Below are 6 point defects in crystals that contain oxygen with their outward shift of the neighbours, maximum shift of a host atom and maximum gap near the Fermi level. All values were calculated with PBE using Quantum ESPRESSO.

\begin{tabular}{lrrrrr}
\hline
crystal & crystal structure & defect & mean outward shift of neighbours (Å) & max. shift of a host atom (Å) & max. gap near the Fermi level (eV) \\
\hline
Rh2O3 & R-3c & Rh vacancy, cell of 39 atoms & 0.091 & 0.2 & 0.3 \\
BaSrTi2O6 & P4/mmm & Ti vacancy, cell of 29 atoms & 0.141 & 0.2 & 1.7 \\
Mg2ZnO3 & P-3m1 & O vacancy (next to 3 Mg and 3 Zn), +1.2\% biaxial strain in the (0001) plane, cell of 23 atoms & -0.043 & 0.1 & 2.0 \\
SrCaTi2O6 & I-42m & Ti vacancy, cell of 39 atoms & 0.111 & 0.2 & 2.0 \\
In2Si2O7 & C2/m & Si-on-In antisite, cell of 33 atoms & -0.367 & 0.7 & 2.3 \\
Li3VO4 & Pmn2\_1 & Li-on-V antisite, cell of 32 atoms & -0.291 & 1.6 & 2.3 \\
\hline
\end{tabular}

Crystals with a larger maximum gap near the Fermi level tend to have a smaller outward shift of the neighbours. The Ti vacancy in BaSrTi2O6 doesn't follow this tendency: its maximum gap near the Fermi level is larger than that of the Rh vacancy in Rh2O3 (1.7 eV against 0.3 eV), yet its outward shift of the neighbours is larger (0.141 Å against 0.091 Å).